### Formation energy and lattice parameter a across crystals of space group P-6 that contain nitrogen

Ran 8 crystals of space group P-6 that contain nitrogen in the unnamed code with r2SCAN+SOC. The table lists the resulting formation energy and lattice parameter a. Not computed: mean atomic mass. It is fixed by the formula.

| crystal | formation energy (eV/atom) | mean atomic mass (u) | a (Å) |
|---|---|---|---|
| TaMoN2 | -0.8663 | 76 | 5.18 |
| TaNbN2 | -1.3482 | 75 | 5.21 |
| HfTaVN3 | -1.2683 | 75 | 5.15 |
| TaVN2 | -1.2715 | 65 | 5.06 |
| TaWN2 | -0.7584 | 98 | 5.17 |
| TiTaVN3 | -1.3337 | 54 | 5.05 |
| ZrTaVN3 | -1.2789 | 61 | 5.17 |
| TaNbVN3 | -1.2423 | 61 | 5.11 |

Where the mean atomic mass is higher, the lattice parameter a is mostly larger as well. Compare TaWN2 and TaNbN2. TaWN2 has the higher mean atomic mass, 98 u against 75 u. But its lattice parameter a is smaller, 5.17 Å against 5.21 Å. Average lattice parameter a: 5.11 Å over the 5 crystals that contain vanadium, 5.19 Å over all others.